# The shear modulus and longitudinal speed of sound of crystals of space group Amm2

This table gives the shear modulus and longitudinal speed of sound of 11 crystals of space group Amm2. The figures were calculated, using PBE within VASP. Bear in mind that the mean atomic mass is a property of the formula alone and not an output of the calculations.

```json
[
  {"crystal": "TiTaGe2", "shear modulus (GPa)": 42, "longitudinal speed of sound (km/s)": 4.6, "mean atomic mass (u)": 93.5},
  {"crystal": "Pd5PtSi3", "shear modulus (GPa)": 53, "longitudinal speed of sound (km/s)": 5.0, "mean atomic mass (u)": 90.2},
  {"crystal": "In4SbAsP2", "shear modulus (GPa)": 25, "longitudinal speed of sound (km/s)": 4.1, "mean atomic mass (u)": 89.7},
  {"crystal": "NiPdGe", "shear modulus (GPa)": 42, "longitudinal speed of sound (km/s)": 4.8, "mean atomic mass (u)": 79.2},
  {"crystal": "AlIn3SbP3", "shear modulus (GPa)": 30, "longitudinal speed of sound (km/s)": 4.6, "mean atomic mass (u)": 73.3},
  {"crystal": "Al2Ga2SbAs2P", "shear modulus (GPa)": 38, "longitudinal speed of sound (km/s)": 5.2, "mean atomic mass (u)": 62.0},
  {"crystal": "Cu4SeS", "shear modulus (GPa)": 18, "longitudinal speed of sound (km/s)": 3.5, "mean atomic mass (u)": 60.9},
  {"crystal": "Al4BiP3", "shear modulus (GPa)": 37, "longitudinal speed of sound (km/s)": 5.6, "mean atomic mass (u)": 51.2},
  {"crystal": "Al4SbP3", "shear modulus (GPa)": 41, "longitudinal speed of sound (km/s)": 6.6, "mean atomic mass (u)": 40.3},
  {"crystal": "K5PS4Cl2", "shear modulus (GPa)": 6, "longitudinal speed of sound (km/s)": 3.4, "mean atomic mass (u)": 35.5},
  {"crystal": "Al4AsP3", "shear modulus (GPa)": 45, "longitudinal speed of sound (km/s)": 7.2, "mean atomic mass (u)": 34.5}
]
```

Of the crystals listed, Pd5PtSi3 has the highest shear modulus (53 GPa) and K5PS4Cl2 the lowest (6 GPa). As a general trend, a crystal with a higher shear modulus tends to have a higher longitudinal speed of sound too.

Compare TiTaGe2 with Al4BiP3. The shear modulus is 42 GPa for TiTaGe2 and 37 GPa for Al4BiP3, so TiTaGe2 has the higher shear modulus, but its longitudinal speed of sound is lower: 4.6 km/s against 5.6 km/s. Down the group, the shear modulus falls steadily: Al4AsP3 45 GPa, Al4SbP3 41 GPa, Al4BiP3 37 GPa.